## Sheets that contain manganese and their calculated maximum atomic spin moment and band gap

For 7 sheets that contain manganese, the maximum atomic spin moment and band gap given in the table were obtained from LDA calculations performed with CP2K.

| crystal | form | max. spin moment of an atom (μB) | band gap (eV) |
|---|---|---|---|
| MnI2 | 2 layers | 4.708 | 0.94 |
| MnBi2Te4 | single layer | 4.563 | 0.60 |
| MnBi2Te2S2 | single layer | 4.566 | 0.55 |
| MnPSe3 | 2 layers | 4.287 | 0.00 |
| MnPS3 | single layer | 4.276 | 0.00 |
| ZrMnPTe2 | single layer | 2.070 | 0.00 |
| MnS2 | single layer | 2.878 | 0.00 |

In general, a larger band gap goes along with a larger maximum atomic spin moment in this set. For MnBi2Te4 and MnBi2Te2S2 the tendency does not hold. With 0.60 eV, the band gap of MnBi2Te4 is larger than the 0.55 eV of MnBi2Te2S2, yet its maximum atomic spin moment, 4.563 μB, is smaller than 4.566 μB. The largest maximum atomic spin moment in the table is found for MnI2, at 4.708 μB, and the smallest for ZrMnPTe2, at 2.070 μB.